For 18 crystals that contain titanium, the density, band gap and volume per atom were calculated with PBE+U. The calculations were performed with SIESTA 5.4.2, and the results are collected in the table.

```
crystal	structure	density (g/cm³)	band gap (eV)	volume per atom (Å³)
TiO2	Fd-3m	1.7	3.5	25.55
TiGeO4	F-43m	2.1	4.0	23.78
TiO2	P3_221	2.1	3.5	20.65
Ba3TiO5	I4/mcm	5.4	2.7	18.31
TiO2	Pnma	2.5	3.0	17.78
ZrTiPb2O6	I4mm	7.8	2.4	13.88
BaSrHfTiO6	Pmmm	6.6	2.6	13.69
Sr3Ti2PbO9	P4/mmm	5.8	0.5	13.63
BaSrTiSnO6	I-4	5.9	2.5	13.63
Sr2ZrTiO6	P4/mmm	5.0	2.6	13.55
ZrTiO4	I-4m2	4.2	2.5	13.35
BaTiO3	Amm2	5.8	2.1	13.27
Sr3ZrTi2O9	P4/mmm	5.0	2.2	13.16
Sr3HfTi2O9	P4/mmm	5.8	2.2	13.07
Ba2CaTi3O9	Cmm2	5.2	2.1	12.91
PbTiO3	Amm2	7.8	2.1	12.84
HfTi3O8	Imm2	5.5	2.3	11.42
TiZnO3	R3c	5.0	3.0	10.66
```

The band gaps and densities in the table are broadly anticorrelated: crystals with a larger band gap mostly show a lower density. Counter to this tendency, the density of BaSrHfTiO6 (6.6 g/cm³) is higher than that of Ba2CaTi3O9 (5.2 g/cm³), even though the band gap of BaSrHfTiO6 is larger (2.6 eV vs 2.1 eV). Among the crystals in the table, 3 contain lead. Their mean density is 7.1 g/cm³, while that of the others is 4.5 g/cm³.